### Films with (110) faces compared by ionisation energy, electron affinity and minimum direct gap

This table holds ionisation energy, electron affinity and minimum direct gap for 13 films with (110) faces. The values come from LDA calculations run in VASP 6.6.1. The geometries were taken from an earlier relaxation with PBE.

| crystal | crystal structure | film | ionisation energy (eV) | electron affinity (eV) | minimum direct gap (eV) |
|---|---|---|---|---|---|
| CdPdO2(110) | Pmna | 7.0 Å | 5.6 | 5.27 | 0.5 |
| InSb(110) | zinc blende | 9.4 Å | 4.8 | 4.16 | 0.6 |
| InAs(110) | zinc blende | 8.8 Å | 5.1 | 4.43 | 0.7 |
| Si3GeC2(110) | C222_1 | 9.1 Å | 4.8 | 4.37 | 0.8 |
| Ca3BN3(110) | P4/mmm | 7.6 Å | 3.3 | 2.44 | 0.8 |
| GaAs(110) | zinc blende | 8.1 Å | 5.2 | 4.19 | 1.0 |
| SnS(110) | Pnma | 7.6 Å | 5.4 | 4.36 | 1.1 |
| GeO2(110) | rutile | 12.7 Å | 8.2 | 6.96 | 1.3 |
| K2SiBrF5(110) | – | 12 Å, Br at the surface | 4.3 | 2.89 | 1.4 |
| SiO2(110) | C222_1 | 13.2 Å | 6.8 | 5.38 | 1.5 |
| CdS(110) | zinc blende | 6.3 Å | 6.1 | 4.52 | 1.6 |
| BN(110) | zinc blende | 5.1 Å | 6.8 | 4.34 | 3.2 |
| HfO2(110) | I4_1/amd | 7.1 Å | 6.3 | 3.05 | 3.2 |

- In most pairs, the crystal with the higher ionisation energy also has the larger electron affinity.
- HfO2(110) and InAs(110) go against this. The ionisation energy is 6.3 eV for HfO2(110) and 5.1 eV for InAs(110), while the electron affinity is 3.05 eV for HfO2(110) and 4.43 eV for InAs(110), so HfO2(110) has the smaller electron affinity despite its higher ionisation energy.
- GeO2(110) tops the table in electron affinity with 6.96 eV, while Ca3BN3(110) comes last with 2.44 eV.